**Computed band gap and mean nearest-neighbour distance for crystals that contain arsenic**

Listed below are the band gap and mean nearest-neighbour distance of 8 crystals that contain arsenic, as calculated with LAK in VASP. The mean atomic mass is not a result of the calculations. It follows directly from the chemical formula.

```
crystal   structure  band gap (eV)  mean atomic mass (u)  mean nearest-neighbour distance (Å)
Al5As2P3      I-4m2            2.2                 37.77                                 2.41
Mg2AsCl         R3m            0.4                 39.75                                 2.53
CaMg2As2      P-3m1            1.9                 47.71                                 2.74
KGeAsCl2      P-6m2            0.0                 51.51                                 2.68
Al3SbAs2       C222            1.6                 58.76                                 2.53
AlInAs2        P3m1            1.2                 72.91                                 2.53
AlWAsC         P3m1            0.0                 74.44                                 2.14
TaAs2          C2/m            0.0                110.26                                 2.63
```

Across the table, a smaller band gap is mostly found in crystals whose mean atomic mass is higher. Not every pair follows this. Al3SbAs2 has a higher mean atomic mass than Mg2AsCl, 58.76 u against 39.75 u, yet its band gap is larger: 1.6 eV against 0.4 eV.